Values of outward shift of the neighbours, density of states near the Fermi level, maximum shift of a host atom and defect formation energy for point defects in crystals that contain silicon

Here 14 point defects in crystals that contain silicon are listed with outward shift of the neighbours, density of states near the Fermi level, maximum shift of a host atom and defect formation energy. These values were calculated in VASP 6.6.1 with PBEsol.

| crystal | crystal structure | defect | mean outward shift of neighbours (Å) | DOS within 0.4 eV of the Fermi level (states/eV per atom) | max. shift of a host atom (Å) | defect formation energy (eV) |
|---|---|---|---|---|---|---|
| WSiC2 | P3m1 | C-on-Si antisite (site 2 of 2), cell of 32 atoms | −0.220 | 0.354 | 0.23 | 3.8 |
| PdSi | Pnma | Pd vacancy, cell of 31 atoms | −0.087 | 0.268 | 0.19 | 0.9 |
| Nb2MoSi6 | C222 | Nb vacancy, cell of 35 atoms | −0.084 | 0.307 | 0.16 | 3.7 |
| Pt4Si3Ge | Pmn2_1 | Ge vacancy, cell of 31 atoms | −0.065 | 0.239 | 0.17 | 0.7 |
| Si4GeSn3 | P-43m | Si-on-Ge antisite, cell of 32 atoms | −0.045 | 0.037 | 0.04 | 0.0 |
| Ta2Si3C5 | R3m | C vacancy (site 2 of 5), cell of 39 atoms | −0.038 | 0.303 | 0.37 | 0.9 |
| WSi2 | I4/mmm | Si vacancy, −3.6% biaxial strain in the (001) plane, cell of 26 atoms | −0.029 | 0.302 | 0.14 | 1.4 |
| Hf5Si2C3 | R-3m | Si vacancy, cell of 29 atoms | −0.021 | 0.323 | 0.07 | 2.6 |
| Ti3IrSi4 | Pm | Si-on-Ir antisite, cell of 32 atoms | −0.005 | 0.559 | 0.29 | 2.3 |
| HfTiNb2Si4 | R3m | Si vacancy (next to 3 Hf and 3 Ti), cell of 31 atoms | 0.009 | 0.582 | 0.07 | 1.9 |
| CoNiSi4 | P4/mmm | Ni-on-Co antisite, cell of 24 atoms | 0.028 | 0.173 | 0.03 | 0.4 |
| CaSi2 | R-3m | Si vacancy (site 2 of 2), cell of 23 atoms | 0.070 | 0.274 | 0.12 | 1.8 |
| TiNbSi4 | Amm2 | Nb-on-Si antisite (site 4 of 4), cell of 30 atoms | 0.072 | 0.418 | 0.17 | 1.5 |
| CoIrSi4 | P4/mmm | Si-on-Co antisite, cell of 24 atoms | 0.169 | 0.261 | 0.17 | 2.5 |

In most pairs of crystals, the one with the higher defect formation energy also has the higher density of states near the Fermi level. Compare the Nb vacancy in Nb2MoSi6 with the Si vacancy in HfTiNb2Si4. The defect formation energy of the Nb vacancy in Nb2MoSi6 is higher: 3.7 eV against 1.9 eV. The density of states near the Fermi level of the Nb vacancy in Nb2MoSi6 is lower: 0.307 states/eV per atom against 0.582 states/eV per atom. The defect formation energy is highest for the C-on-Si antisite in WSiC2 (3.8 eV). It is lowest for the Si-on-Ge antisite in Si4GeSn3 (0.0 eV). The defects are neutral. Their energies refer to atoms exchanged with the pure elements.